### Crystals of space group I-42d compared by elastic constant C11, mean nearest-neighbour distance and elastic constant C12

The table lists the elastic constant C11, mean nearest-neighbour distance and elastic constant C12 of 8 crystals of space group I-42d. All values were calculated with PET-OMAD-S in UPET.

| crystal | C11 (GPa) | mean nearest-neighbour distance (Å) | C12 (GPa) |
|---|---|---|---|
| AuBS2 | 20.5 | 2.08 | 260.21 |
| ZnBeS2 | 127.4 | 2.16 | 64.40 |
| CuSiP2 | 112.9 | 2.24 | 105.68 |
| CuGeP2 | 103.7 | 2.26 | 89.82 |
| CuSnP2 | 84.0 | 2.32 | 78.37 |
| CdSnP2 | 86.4 | 2.53 | 46.96 |
| CdBi2S4 | 89.4 | 2.60 | 28.77 |
| MgHgTe2 | 42.6 | 2.80 | 34.69 |

The mean nearest-neighbour distance largely runs against the elastic constant C12. Crystals with a higher elastic constant C12 mostly show a smaller mean nearest-neighbour distance. An exception is CuGeP2. Its elastic constant C12 of 89.82 GPa is higher than the 64.40 GPa of ZnBeS2. Its mean nearest-neighbour distance of 2.26 Å is larger than the 2.16 Å of ZnBeS2. The mean nearest-neighbour distance ranges from 2.08 Å for AuBS2 to 2.80 Å for MgHgTe2. In the series CuSiP2 2.24 Å, CuGeP2 2.26 Å, CuSnP2 2.32 Å, one element moves down its group. The mean nearest-neighbour distance rises at each step.